Table of maximum zone-centre phonon frequency without LO shift and mean nearest-neighbour distance for crystals of two elements

This update covers 17 crystals of two elements, with the maximum zone-centre phonon frequency without LO shift and mean nearest-neighbour distance of each calculated with PET-MAD-S 1.6 in UPET.

| crystal | structure | max. phonon at Γ, no LO shift (cm⁻¹) | mean nearest-neighbour distance (Å) |
|---|---|---|---|
| PbS | rock salt | 72.03 | 2.99 |
| YBi2 | Cmce | 134.70 | 3.19 |
| RuMo | WC type | 148.45 | 2.69 |
| GaAg | WC type | 150.45 | 2.84 |
| YSe | rock salt | 203.32 | 2.88 |
| TiV | R-3m | 244.98 | 2.79 |
| WAs2 | Cmc2_1 | 288.00 | 2.48 |
| MgTe | P6_3mc | 292.33 | 2.80 |
| CaF2 | fluorite | 316.26 | 2.36 |
| OsGe | P2_13 | 326.40 | 2.40 |
| ZrSi2 | Fddd | 347.94 | 2.65 |
| TaAl3 | I4/mmm | 357.18 | 2.71 |
| Si7Sn9 | Pm | 438.07 | 2.54 |
| Si7Sn5 | Cm | 464.90 | 2.47 |
| Nb3N2 | R-3m | 483.97 | 2.19 |
| Si5Ge | I-4m2 | 497.88 | 2.36 |
| TiO2 | I4_1/amd | 603.33 | 1.93 |

None of the other crystals reaches the mean nearest-neighbour distance of YBi2, which is 3.19 Å, and none goes below that of TiO2, which is 1.93 Å. Where the maximum zone-centre phonon frequency without LO shift is higher, the mean nearest-neighbour distance is usually smaller. Compare TaAl3 with WAs2. The maximum zone-centre phonon frequency without LO shift is higher for TaAl3 (357.18 cm⁻¹ against 288.00 cm⁻¹), but the mean nearest-neighbour distance of TaAl3 is larger (2.71 Å against 2.48 Å). The same happens with Si7Sn9 and CaF2. At 438.07 cm⁻¹, Si7Sn9 has the higher maximum zone-centre phonon frequency without LO shift (316.26 cm⁻¹ for CaF2), and still its mean nearest-neighbour distance of 2.54 Å is larger than the 2.36 Å found for CaF2.